Below you find the shear modulus, bulk modulus and mean nearest-neighbour distance of 10 crystals that contain germanium. None of these values were measured. They were calculated with PBE in the unnamed plane-wave code. One caution applies here. Some of these crystals exist only on paper. Calculations of this kind do not tell us whether all of them can be made.

```
crystal,structure,shear modulus (GPa),bulk modulus (GPa),mean nearest-neighbour distance (Å)
La3ScGe3,P-6m2,26.6,55.64,2.98
Si3Ge3Sn2,P3m1,36.7,58.51,2.50
Si2Ge3Sn,Cm,43.7,61.08,2.46
Si4Ge3Sn,Fmm2,48.9,68.48,2.44
In2SiGeO7,Cm,50.2,129.55,1.77
Mg2TiGeO6,R3,83.7,162.60,1.92
TiTaSi2Ge2,F222,103.5,143.95,2.59
Al3Ru4Ge,Im-3m,106.9,211.55,2.60
WGe2,I4/mmm,132.7,172.46,2.70
W3Si4Ge2,C2/m,170.0,201.38,2.63
```

Which crystal has the highest bulk modulus? The answer is Al3Ru4Ge, with 211.55 GPa. The lowest bulk modulus is found for La3ScGe3, with 55.64 GPa. A pattern appears when we sort by bulk modulus. As the bulk modulus becomes higher, the shear modulus mostly becomes higher. Some crystals may break the pattern. Here is one exception. The bulk modulus of Mg2TiGeO6 is 162.60 GPa, and that of TiTaSi2Ge2 is 143.95 GPa. So Mg2TiGeO6 has the higher bulk modulus. But the shear modulus of Mg2TiGeO6 is lower: 83.7 GPa, compared with 103.5 GPa for TiTaSi2Ge2. Some crystals contain tin. There are 3 of them. On average, their bulk modulus is 62.69 GPa. For the others, the average is 153.88 GPa.